**Computed density and Fermi velocity for crystals of three elements**

Using SIESTA, the density and Fermi velocity were calculated at the revPBE level for 8 crystals of three elements, and the values are summarised in the following table.

| crystal | structure | density (g/cm³) | mean Fermi velocity (×10⁵ m/s) |
|---|---|---|---|
| Zn2SnPb | Pm | 8.003 | 10.95 |
| ZnNiRu2 | P4/mmm | 10.118 | 2.87 |
| GaTlBi2 | P4/mmm | 9.223 | 6.88 |
| Zn2PbBi | Pm | 9.048 | 9.38 |
| Cu2TeSe | P-6m2 | 6.900 | 5.76 |
| ZrNiSi2 | P4/mmm | 5.779 | 4.72 |
| HfNiSi2 | P4/mmm | 8.355 | 4.99 |
| TiCr2Mo | Heusler | 7.366 | 4.05 |

At 10.118 g/cm³, the density of ZnNiRu2 is the highest in the set. The lowest value, 5.779 g/cm³, belongs to ZrNiSi2. Within this set, the density does not vary with the Fermi velocity in any systematic way. The mean density is 9.056 g/cm³ for the 3 crystals that contain zinc and 7.525 g/cm³ for those that do not.

As volumes from revPBE usually exceed the measured values slightly, the resulting densities are expected to be slightly low.